Table of elastic constant C12, Poisson's ratio and band gap for crystals that contain scandium

The elastic constant C12, Poisson's ratio and band gap given below were computed for 7 crystals that contain scandium at the PBE level, with VASP used for all runs.

```
crystal       structure  C12 (GPa)  Poisson's ratio  band gap (eV)
ScAlGa2N4         P-42m      135.5           0.3020           2.40
ScAlIn2O6         P-6m2      146.7           0.3175           2.03
Sc2GaInO6         P-3m1      194.1           0.3773           1.99
Sc3InN4           Pm-3m      115.2           0.2194           0.51
ScAuGe     half-Heusler       80.4           0.3213           0.28
Sc3TlC            Pm-3m       39.9           0.1724           0.00
ScInCu2         Heusler       81.0           0.2987           0.00
```

Elastic constant C12 and band gap follow each other loosely: the crystals with a higher elastic constant C12 are mostly those with a larger band gap. Exceptions exist, such as Sc2GaInO6 compared with ScAlGa2N4. The elastic constant C12 of Sc2GaInO6 (194.1 GPa) is higher than that of ScAlGa2N4 (135.5 GPa), but its band gap (1.99 eV) is smaller than 2.40 eV. With PBE, calculated band gaps tend to come out smaller than the measured values.